## Crystals that contain tantalum: Fermi velocity and mean nearest-neighbour distance

Calculations with LDA in Quantum ESPRESSO 7.5 were carried out for 14 crystals that contain tantalum, and the resulting Fermi velocity and mean nearest-neighbour distance are tabulated below.

```
crystal     structure  mean Fermi velocity (×10⁵ m/s)  mean nearest-neighbour distance (Å)
TaNbC2         P4/mmm                           8.699                               2.2083
HfTaC2           R-3m                           7.522                               2.2310
TaMo             Cmmm                           7.350                               2.7182
TaC       zinc blende                           6.891                               2.0616
TaIr3      Cu3Au type                           6.247                               2.7271
TaNbSi           P3m1                           5.586                               2.5222
TaPd2            Immm                           5.474                               2.7448
TaSF2          P4/mmm                           5.422                               2.0824
TaPt           P4/nmm                           5.135                               2.6677
TaRu3      Cu3Au type                           5.058                               2.7068
TaC         NiAs type                           4.725                               2.2488
TaNi3          I4/mmm                           4.569                               2.5131
TaRh           P4/nmm                           3.575                               2.5929
TaPtSi   half-Heusler                           2.653                               2.5567
```

For these crystals, the mean nearest-neighbour distance shows no clear dependence on the Fermi velocity.